## Data brief on films with (110) faces: ionisation energy and band gap

For 14 films with (110) faces, I give the ionisation energy and band gap below. These are calculated values, obtained with r2SCAN+rVV10 as implemented in VASP. The geometries come from an earlier relaxation with PBEsol.

```
crystal        crystal structure                     film  ionisation energy (eV)  band gap (eV)
Cd2As2O7(110)               C2/m                    5.5 Å                    7.84          2.645
CsCl(110)              rock salt                   12.2 Å                    5.78          4.898
BeTe(110)                      –  12 Å, Te at the surface                    5.48          1.996
InP(110)             zinc blende                   16.6 Å                    5.43          1.396
In5As2P3(110)                  –  10 Å, As at the surface                    5.17          1.137
AlSb(110)                      –  13 Å, Sb at the surface                    5.08          0.825
In5P3N2(110)                   –   10 Å, N at the surface                    4.91          0.189
MgO(110)               rock salt                   17.9 Å                    4.87          2.640
SiGe(110)            zinc blende          5.9 Å, H-capped                    4.85          1.748
PbTe(110)              rock salt                    4.6 Å                    4.82          1.289
InSb(110)            zinc blende                    9.2 Å                    4.77          0.967
Pb4Se3S(110)              P4/mmm                    9.1 Å                    4.49          0.927
BaTe(110)                      –  10 Å, Ba at the surface                    4.20          1.817
RbH(110)               rock salt                   10.5 Å                    3.31          2.685
```

I find the largest band gap for CsCl(110) (4.898 eV) and the smallest for In5P3N2(110) (0.189 eV). There is no evident trend connecting the band gap with the ionisation energy in these data.